**Table of band gap and ionisation energy for single layers**

For 8 single layers, the band gap and ionisation energy were calculated with revPBE+D3 in SIESTA and are given in the table.

```
crystal   band gap (eV)  ionisation energy (eV)
As2Te3             0.60                    4.76
Sb2Te3             0.83                    4.95
As2Se3             0.76                    5.20
As2S3              1.06                    5.56
CdBi2Se4           0.89                    5.79
PbBi2Se4           1.05                    5.94
SrBi2Se4           1.29                    6.12
SnS2               1.55                    6.66
```

The highest ionisation energy in the table belongs to SnS2, at 6.66 eV, and the lowest to As2Te3, at 4.76 eV. A larger band gap mostly goes with a higher ionisation energy in this table.

Sb2Te3 has a larger band gap than As2Se3, 0.83 eV against 0.76 eV. Its ionisation energy is nevertheless lower, 4.95 eV against 5.20 eV. Crystals that contain arsenic, 3 in number, have a mean ionisation energy of 5.17 eV, while the rest average 5.89 eV.